A look at the mean nearest-neighbour distance and surface energy of films with (100) faces

I ran MACE-MPA-0 calculations in MACE for 9 films with (100) faces, and the table collects the resulting mean nearest-neighbour distance and surface energy.

\begin{tabular}{lrrrr}
\hline
crystal & crystal structure & film & mean nearest-neighbour distance (Å) & surface energy (J/m²) \\
\hline
Ga3SbAs2(100) & I-4m2 & 10.3 Å & 2.506 & 0.5 \\
SrAl4(100) & I4/mmm & 4.4 Å & 2.789 & 0.9 \\
ZnGaCuIr(100) & I-4m2 & 9.5 Å & 2.588 & 1.3 \\
TaVN2(100) & Imm2 & 5.8 Å & 1.972 & 1.9 \\
MnFeNi2(100) & I-4m2 & 3.6 Å & 2.434 & 1.9 \\
HfTiN(100) & Pmn2\_1 & 4.7 Å & 2.030 & 2.2 \\
WP(100) & Pnma & 5.7 Å & 2.447 & 2.3 \\
AlCoRu(100) & I4mm & 4.3 Å & 2.462 & 2.4 \\
Ta8Pd(100) & I4/mmm & 9.6 Å & 2.795 & 2.8 \\
\hline
\end{tabular}

The mean nearest-neighbour distances range from 1.972 Å for TaVN2(100) up to 2.795 Å for Ta8Pd(100). Knowing the surface energy of a crystal in this table does not help much in guessing its mean nearest-neighbour distance.